**Exercise: volume per atom, elastic constant C11 and formation energy for crystals that contain nitrogen**

We look at 12 crystals that contain nitrogen. The table gives their volume per atom, elastic constant C11 and formation energy. The values were calculated in UPET 0.3.1 with PET-OMat-S. The mean atomic mass needs no calculation of the crystal. The formula is enough.

| crystal | structure | volume per atom (Å³) | mean atomic mass (u) | C11 (GPa) | formation energy (eV/atom) |
|---|---|---|---|---|---|
| Mg2BiSbN4 | I-4m2 | 12.7 | 54.42 | 245 | 0.055 |
| Nb2Ru3N5 | R-3m | 10.2 | 55.91 | 441 | 0.041 |
| MgCuN | half-Heusler | 11.3 | 33.95 | 213 | -0.020 |
| MgGeN2 | R3m | 12.3 | 31.24 | 239 | -0.425 |
| CrMoN2 | P-3m1 | 9.3 | 43.99 | 410 | -0.515 |
| ZrMo2N3 | P6_322 | 10.8 | 54.19 | 410 | -0.788 |
| HfTaNbN3 | P3m1 | 11.2 | 82.39 | 404 | -1.228 |
| HfVN2 | P-6 | 11.0 | 64.36 | 397 | -1.235 |
| TiVN2 | P4/mmm | 9.2 | 31.71 | 483 | -1.391 |
| HfTi4V2N7 | R3m | 9.7 | 40.71 | 438 | -1.550 |
| ZrTi5N6 | P-3m1 | 10.0 | 34.55 | 454 | -1.761 |
| YSc7N8 | P4/mmm | 12.0 | 32.23 | 383 | -1.917 |

As a rule, the volume per atom is smaller in the crystals whose elastic constant C11 is higher. The rule is not strict. Not every pair follows the trend. Take Nb2Ru3N5 and CrMoN2, with an elastic constant C11 of 441 GPa and 410 GPa. The volume per atom values are 10.2 Å³ and 9.3 Å³. So the volume per atom of Nb2Ru3N5 is larger, against the trend. Compare Mg2BiSbN4 and MgCuN as well. The elastic constant C11 is 245 GPa for Mg2BiSbN4 and 213 GPa for MgCuN. The higher elastic constant C11 thus belongs to Mg2BiSbN4. Even so, the volume per atom of Mg2BiSbN4 (12.7 Å³) is larger than that of MgCuN (11.3 Å³).